**Calculated net spin moment per atom and formation energy of crystals of four elements**

We look at 7 crystals of four elements. The table gives their net spin moment per atom and formation energy. The values were calculated in Quantum ESPRESSO with PBE. Unlike the other values, the mean atomic mass follows directly from the formula.

\begin{tabular}{lrrrr}
\hline
crystal & structure & mean atomic mass (u) & net moment per atom (μB) & formation energy (eV/atom) \\
\hline
Fe3CoAg4Pt4 & Pmm2 & 120 & 1.08 & 0.0771 \\
Al2CuPtRu2 & P4mm & 86 & 0.24 & -0.3341 \\
LaTaVO6 & P312 & 52 & 0.11 & -2.8935 \\
La2AlNiO6 & C2/m & 46 & 0.10 & -2.6628 \\
RbYMn2O6 & P-6m2 & 38 & 0.60 & -1.8884 \\
LuTiB2O6 & R-3 & 34 & 0.10 & -2.8473 \\
Na2CuSi2O6 & P2\_1/c & 24 & 0.09 & -2.1115 \\
\hline
\end{tabular}

The mean atomic mass and the net spin moment per atom mostly rise together. A crystal with a higher mean atomic mass usually has a larger net spin moment per atom. The trend fails for LaTaVO6 and RbYMn2O6. Their mean atomic mass values are 52 u and 38 u. Their net spin moment per atom values are 0.11 μB and 0.60 μB. The net spin moment per atom of LaTaVO6 is smaller, although its mean atomic mass is higher. Fe3CoAg4Pt4 has the largest net spin moment per atom in the table, 1.08 μB. The smallest net spin moment per atom belongs to Na2CuSi2O6, with 0.09 μB.

These calculations do not show whether all of these crystals can be made. Some exist only on paper.